Each row of the table is one of 11 zinc-doped crystals. The columns give the change in volume per atom and distance to the site's neighbours. These are results of BEEF-vdW calculations in VASP 6.6.1.

| crystal | crystal structure | defect | change in volume (%) | mean distance to neighbours (Å) |
|---|---|---|---|---|
| Si3N4 | P6_3/m | Zn-doped, cell of 28 atoms | 3.221 | 1.94 |
| HfNi2Si2 | I4/mmm | Zn-doped, cell of 25 atoms | 0.896 | 2.36 |
| GaBAsP | R3m | Zn-doped, −1.2% biaxial strain in the (0001) plane, cell of 28 atoms | 0.452 | 2.32 |
| AlNi7 | Fm-3m | Zn-doped, cell of 32 atoms | 0.227 | 2.53 |
| AlCo | CsCl type | Zn-doped, cell of 32 atoms | 0.156 | 2.49 |
| Al3Pt2 | P-3m1 | Zn-doped, cell of 45 atoms | 0.100 | 2.84 |
| Rh | fcc | Zn-doped, cell of 27 atoms | 0.053 | 2.72 |
| GaFe3 | Cu3Au type | Zn-doped, cell of 32 atoms | 0.030 | 2.59 |
| TiAlCu2 | Heusler | Zn-doped, cell of 32 atoms | −0.157 | 2.63 |
| CdAg2SnSeS3 | Cm | Zn-doped, cell of 32 atoms | −0.473 | 2.44 |
| Pd9Sn2Bi | P4/mmm | Zn-doped, cell of 24 atoms | −1.536 | 2.85 |

Compare the distance to the site's neighbours with the change in volume per atom. Where the distance to the site's neighbours is larger, the change in volume per atom tends to be smaller. Not every pair follows the trend. For Zn-doped Al3Pt2, the distance to the site's neighbours is 2.84 Å and the change in volume per atom is 0.100 %. For Zn-doped CdAg2SnSeS3, they are 2.44 Å and −0.473 %. So Zn-doped Al3Pt2 has the larger distance to the site's neighbours but the larger change in volume per atom.